This table covers minimum direct gaps for 6 crystals of space group Amm2. The numbers come from calculations. They were run in VASP 6.6.1 with r2SCAN+rVV10. These calculations used fixed structures. They had been relaxed earlier with PBEsol. The atomic mass values are not results of the calculations. They follow from the composition in the formula.

| crystal | minimum direct gap (eV) | mean atomic mass (u) |
|---|---|---|
| TaPb2SbO6 | 1.1 | 81.3 |
| KScHf2O6 | 4.2 | 53.7 |
| BaZr2PbO6 | 3.9 | 62.3 |
| In2IBr | 1.2 | 109.1 |
| BaSrZr2O6 | 4.1 | 50.3 |
| BaCaSn2O6 | 2.6 | 51.1 |

- Among these crystals, KScHf2O6 has the largest minimum direct gap. TaPb2SbO6 has the smallest one.
- A higher mean atomic mass mostly goes with a smaller minimum direct gap. The link is not strict.
- Not every pair fits. KScHf2O6 has the higher mean atomic mass, 53.7 u compared with 50.3 u for BaSrZr2O6. Its minimum direct gap, 4.2 eV, is larger than the 4.1 eV of BaSrZr2O6.